Table of sheets that contain iodine with their computed mean nearest-neighbour distance, energy above the bulk, minimum direct gap and layer spacing

What you see in the table are the mean nearest-neighbour distance, energy above the bulk, minimum direct gap and layer spacing of 10 sheets that contain iodine, calculated with PBE+D3(BJ) using the unnamed plane-wave code.

| crystal | form | mean nearest-neighbour distance (Å) | energy above the bulk (J/m²) | minimum direct gap (eV) | layer spacing (Å) |
|---|---|---|---|---|---|
| LaYI2O2 | 2 layers | 2.645 | 0.313 | 3.593 | 9.12 |
| LaBiI2O2 | 2 layers | 2.725 | 0.336 | 1.736 | 9.10 |
| SrIF | 2 layers | 2.810 | 0.288 | 4.481 | 8.91 |
| BiSbS2I2 | 2 layers | 2.765 | 0.460 | 1.538 | 8.43 |
| NbI2O | 2 layers | 2.344 | 0.302 | 0.792 | 7.33 |
| PbI2 | 3 layers | 3.241 | 0.205 | 2.348 | 7.02 |
| CaPb3I8 | 2 layers | 3.177 | 0.203 | 2.874 | 6.97 |
| CaCdI4 | 3 layers | 3.038 | 0.216 | 2.516 | 6.91 |
| Bi2I5Br | 4 layers | 3.022 | 0.202 | 2.186 | 6.89 |
| MgCdI4 | 4 layers | 2.937 | 0.228 | 2.486 | 6.84 |

In general, a higher energy above the bulk comes with a smaller mean nearest-neighbour distance in this table, with some exceptions. Not every pair fits. For BiSbS2I2 the energy above the bulk is 0.460 J/m² and for NbI2O it is 0.302 J/m², so BiSbS2I2 is ahead there. Its mean nearest-neighbour distance, however, is larger: 2.765 Å for BiSbS2I2, 2.344 Å for NbI2O. PbI2 and Bi2I5Br break the pattern too. PbI2 has the higher energy above the bulk of the two (0.205 J/m² against 0.202 J/m²), but its mean nearest-neighbour distance of 3.241 Å is larger than the 3.022 Å of Bi2I5Br. Of all the crystals here, PbI2 has the largest mean nearest-neighbour distance, at 3.241 Å, and NbI2O has the smallest, at 2.344 Å.